## Formation energy, mean nearest-neighbour distance and band gap of crystals that contain lithium

Using SIESTA with WC, formation energy, mean nearest-neighbour distance and band gap were calculated for 14 crystals that contain lithium. The table gives the results. The mean atomic mass is not a calculated result. It follows directly from the formula.

```
crystal	structure	formation energy (eV/atom)	mean nearest-neighbour distance (Å)	band gap (eV)	mean atomic mass (u)
Li2HgPb	P6_3/mmc	-0.26	2.865	0.00	105.4
Li2HfCoP2	P-4m2	-0.72	2.515	0.00	52.2
LiAl2	fluorite	0.24	2.605	0.00	20.3
Li2La	cubic Laves	0.11	3.164	0.00	50.9
Na2Li	P-3m1	0.04	3.373	0.00	17.6
Li2Lu	cubic Laves	0.16	3.004	0.00	62.9
LiCu4Bi2P	P4/mmm	0.11	2.481	0.00	88.8
LiAgF2	Pmn2_1	-1.93	1.973	1.14	38.2
LiZnP	half-Heusler	-0.50	2.472	1.24	34.4
Li2AgF3	C2/m	-2.31	2.058	2.01	29.8
Li2PbO2	C2/c	-1.49	1.926	2.26	50.6
LiTaO3	R-3c	-2.92	1.982	3.15	47.2
LiTaO3	R3c	-2.93	1.943	3.70	47.2
Rb4LiF5	R-3m	-2.76	2.658	5.66	44.4
```

The mean nearest-neighbour distance ranges from 1.926 Å for Li2PbO2 to 3.373 Å for Na2Li. Broadly, where the mean nearest-neighbour distance is larger, the formation energy is higher too.

Compare Na2Li with LiAl2. The mean nearest-neighbour distance of Na2Li is 3.373 Å, that of LiAl2 2.605 Å, and yet the formation energy of Na2Li (0.04 eV/atom) is lower than that of LiAl2 (0.24 eV/atom). Here too the tendency breaks down. With 2.658 Å, Rb4LiF5 has a larger mean nearest-neighbour distance than LiZnP (2.472 Å). Its formation energy of -2.76 eV/atom is nonetheless lower than the -0.50 eV/atom found for LiZnP. Compare Li2PbO2 and LiTaO3 (R3c). Their mean nearest-neighbour distances almost match (1.926 Å, 1.943 Å), while their formation energies differ clearly (-1.49 eV/atom, -2.93 eV/atom).

As a rule, WC underestimates band gaps compared with measurement.